**Table of shear modulus and lattice parameter a, crystals with the half-Heusler structure**

For 6 crystals with the half-Heusler structure, shear modulus and lattice parameter a were computed. The method was LDA, and the program was the unnamed code. The table shows the results.

\begin{tabular}{lrr}
\hline
crystal & shear modulus (GPa) & a (Å) \\
\hline
PtGeAs & 27 & 5.9988 \\
CePdSn & 36 & 6.5713 \\
YPdSn & 30 & 6.4910 \\
GaNiAs & 37 & 5.6100 \\
CuGeAs & 27 & 5.8631 \\
ScPdSn & 36 & 6.2608 \\
\hline
\end{tabular}

Sorting by lattice parameter a gives no clear order in the shear modulus.